Using UPET at the PET-OMat-S level, I obtained the density, volume per atom and formation energy for 8 crystals that contain tantalum, as tabulated below. The mean atomic mass is taken from the formula of each crystal and does not come from the computations.

```
crystal      structure  density (g/cm³)  volume per atom (Å³)  formation energy (eV/atom)  mean atomic mass (u)
TaNb4N5         I4/mmm            9.361                  11.0                       −0.96                 62.26
Ta5WC2N4            Cm           13.918                  11.6                       −0.82                 97.39
ZrTa2C3         P2_1/m           11.522                  11.7                       −0.78                 81.53
Na2TaNbP4         C2/m            4.733                  19.5                       −0.50                 55.47
TaCuS3            Amm2            6.238                  18.1                       −0.43                 68.14
Ta2NbC3          P-62c           11.023                  12.3                       −0.15                 81.81
ZrTa2      cubic Laves           12.349                  20.3                        0.07                151.04
Ti3Ta            Fm-3m            7.774                  17.3                        0.09                 81.14
```

Crystals with a higher formation energy tend to have a larger volume per atom as well. An exception is found for Ta2NbC3 and Na2TaNbP4: the formation energy of Ta2NbC3 is higher (−0.15 eV/atom against −0.50 eV/atom), yet its volume per atom is smaller (12.3 Å³ against 19.5 Å³). Of all entries, ZrTa2 has the largest volume per atom (20.3 Å³) and TaNb4N5 the smallest (11.0 Å³).